# A table of density and mean nearest-neighbour distance for crystals that contain aluminium

I ran SevenNet-0 calculations in SevenNet 0.13.0 for 8 crystals that contain aluminium, and the table below gives the density and mean nearest-neighbour distance that came out of them. The mean atomic mass is listed only for reference, since it follows from the formula rather than from the calculations.

| crystal | density (g/cm³) | mean nearest-neighbour distance (Å) | mean atomic mass (u) |
|---|---|---|---|
| AlIn3 (Cu3Au type) | 6.14 | 3.288 | 92.86 |
| Al2Ga3InAs6 (Cm) | 4.65 | 2.494 | 68.96 |
| Al4CuRu (I422) | 4.88 | 2.567 | 45.42 |
| Ti2Al3Cu (Cm) | 4.35 | 2.650 | 40.04 |
| Al2Cu (CdI2 type) | 4.45 | 2.574 | 39.17 |
| Al2Ga3InN6 (Cm) | 5.32 | 1.941 | 38.50 |
| ScZn4AlO7 (P6_3/mmc) | 4.84 | 1.978 | 34.27 |
| ScAl2BN4 (Pm) | 3.34 | 1.755 | 20.72 |

- The mean atomic mass follows the mean nearest-neighbour distance fairly well, in the sense that crystals whose mean nearest-neighbour distance is larger mostly have a higher mean atomic mass too.
- An example that does not follow the pattern is Ti2Al3Cu, whose mean nearest-neighbour distance of 2.650 Å exceeds the 2.494 Å of Al2Ga3InAs6, while the mean atomic mass of Ti2Al3Cu (40.04 u) is lower than that of Al2Ga3InAs6 (68.96 u).
- AlIn3 comes out with the largest mean nearest-neighbour distance in the table (3.288 Å), and ScAl2BN4 with the smallest mean nearest-neighbour distance (1.755 Å).